The density, density of states near the Fermi level and formation energy of crystals that contain rhodium

For 11 crystals that contain rhodium, the table gives the density, density of states near the Fermi level and formation energy as calculated with PBE in CP2K.

| crystal | structure | density (g/cm³) | DOS within 0.2 eV of the Fermi level (states/eV per atom) | formation energy (eV/atom) |
|---|---|---|---|---|
| Al5CuRh2 | Pm | 5.839 | 0.27 | -0.507 |
| NbRh | Pmma | 10.087 | 1.06 | -0.360 |
| AlCu2Rh | P4/mmm | 8.174 | 0.25 | -0.441 |
| Al3NiRhIr | P4mm | 9.145 | 0.44 | -0.862 |
| Al3Rh | Cu3Au type | 5.249 | 0.32 | -0.445 |
| TaRh6W | P4/mmm | 13.932 | 0.57 | -0.411 |
| InRh2Ge3 | Fmm2 | 8.587 | 0.45 | -0.255 |
| Al4CuRh | Cmmm | 4.520 | 0.42 | -0.327 |
| Zn2RhRu | Heusler | 9.962 | 1.31 | -0.063 |
| ZnRh2Ge3 | Fmm2 | 8.348 | 0.47 | -0.267 |
| Ti3AlRh4 | Im-3m | 8.228 | 1.25 | -0.794 |

At the extremes of density stand TaRh6W with 13.932 g/cm³ and Al4CuRh with 4.520 g/cm³. A higher density mostly goes with a higher density of states near the Fermi level.

A counterexample is AlCu2Rh, whose density of 8.174 g/cm³ is higher than the 4.520 g/cm³ of Al4CuRh, while its density of states near the Fermi level, 0.25 states/eV per atom, is lower than the 0.42 states/eV per atom found for Al4CuRh. The comparison of Al3NiRhIr with Ti3AlRh4 runs counter to the tendency as well: a higher density, 9.145 g/cm³ as opposed to 8.228 g/cm³, goes with a density of states near the Fermi level that is lower, 0.44 states/eV per atom as opposed to 1.25 states/eV per atom. Nearly equal in density (8.348 g/cm³ and 8.228 g/cm³), ZnRh2Ge3 and Ti3AlRh4 differ clearly in density of states near the Fermi level (0.47 states/eV per atom and 1.25 states/eV per atom). For the 6 crystals that contain aluminium, the density averages 6.859 g/cm³. The remaining crystals average 10.183 g/cm³.